# Calculated formation energy and mean nearest-neighbour distance, crystals that contain selenium

For 17 crystals that contain selenium, the formation energy and mean nearest-neighbour distance were calculated with r2SCAN using VASP. The results are tabulated below.

<table>
<tr><th>crystal</th><th>structure</th><th>formation energy (eV/atom)</th><th>mean nearest-neighbour distance (Å)</th></tr>
<tr><td>LiInSe2</td><td>I4_1/amd</td><td>-0.9539</td><td>2.697</td></tr>
<tr><td>NaAgSe</td><td>P4/mmm</td><td>-0.6691</td><td>2.829</td></tr>
<tr><td>Cd2Pb3Te2Se3</td><td>C2/m</td><td>-0.5590</td><td>2.907</td></tr>
<tr><td>Ca3SeS2</td><td>P-6m2</td><td>-2.3307</td><td>2.876</td></tr>
<tr><td>InSe</td><td>rock salt</td><td>-0.5440</td><td>2.932</td></tr>
<tr><td>MgCu2GeSe4</td><td>I-42m</td><td>-0.5868</td><td>2.428</td></tr>
<tr><td>Ta3VSe10</td><td>Amm2</td><td>-0.4564</td><td>2.361</td></tr>
<tr><td>Zn4Se3S</td><td>Cm</td><td>-0.8750</td><td>2.392</td></tr>
<tr><td>Ga2Se3</td><td>R-3c</td><td>-0.4850</td><td>2.531</td></tr>
<tr><td>Sn5Se3S2</td><td>C2/m</td><td>-0.3995</td><td>2.933</td></tr>
<tr><td>SrZrSe3</td><td>P6_3/mmc</td><td>-1.7143</td><td>2.851</td></tr>
<tr><td>La2Se2S</td><td>P-6m2</td><td>-2.0900</td><td>2.916</td></tr>
<tr><td>Zn3CdTeSeS2</td><td>Cm</td><td>-0.7475</td><td>2.427</td></tr>
<tr><td>MgCuSe2</td><td>R3m</td><td>-0.7338</td><td>2.438</td></tr>
<tr><td>Ge4TeSeS2</td><td>Pmmm</td><td>-0.0469</td><td>2.778</td></tr>
<tr><td>Cd4Te2SeS</td><td>Pm</td><td>-0.6325</td><td>2.652</td></tr>
<tr><td>In4SeSO4</td><td>P-6m2</td><td>-1.3479</td><td>2.319</td></tr>
</table>

The mean nearest-neighbour distance was largest for Sn5Se3S2 (2.933 Å) and smallest for In4SeSO4 (2.319 Å). No clear tendency linked the formation energy to the mean nearest-neighbour distance among these crystals. The mean nearest-neighbour distance of Cd2Pb3Te2Se3 (2.907 Å) was close to that of La2Se2S (2.916 Å). Their formation energy still differed clearly, at -0.5590 eV/atom against -2.0900 eV/atom.